## Band gap, electron affinity and ionisation energy across films that contain antimony

This table covers 10 films that contain antimony. Their band gap, electron affinity and ionisation energy were calculated in GPAW at the HSE06@PBE level. Structural relaxation was done separately, with PBEsol.

| crystal | crystal structure | film | band gap (eV) | electron affinity (eV) | ionisation energy (eV) |
|---|---|---|---|---|---|
| AlGa2SbP2(11-20) | – | 8 Å, Sb at the surface | 1.5 | 3.88 | 5.35 |
| AlSb(11-20) | wurtzite | 8.7 Å | 1.8 | 3.54 | 5.34 |
| GaInSb2(11-20) | – | 9 Å, Sb at the surface | 1.4 | 3.63 | 5.00 |
| GaSb(110) | zinc blende | 17.3 Å | 0.9 | 3.76 | 4.71 |
| Al2GaSbP2(010) | – | 12 Å, Sb at the surface | 0.7 | 3.85 | 4.52 |
| Ga3SbAs2(10-10) | – | 10 Å, Sb at the surface | 0.8 | 3.65 | 4.41 |
| Ca2SbBr(11-20) | P-6m2 | 7.9 Å | 1.8 | 2.41 | 4.23 |
| NaSb(001) | P2_1/c | 16.4 Å | 1.2 | 2.53 | 3.72 |
| Li6SbAs(10-10) | R-3m | 6.5 Å | 1.1 | 2.60 | 3.68 |
| Sr4Sb2O(100) | I4/mmm | 9.9 Å | 0.9 | 2.25 | 3.14 |

Looking across the table, electron affinity and ionisation energy mostly move together, a larger electron affinity usually meaning a higher ionisation energy. Despite an electron affinity of 3.85 eV, larger than the 3.54 eV of AlSb(11-20), Al2GaSbP2(010) has an ionisation energy of 4.52 eV, which is lower than the 5.34 eV of AlSb(11-20).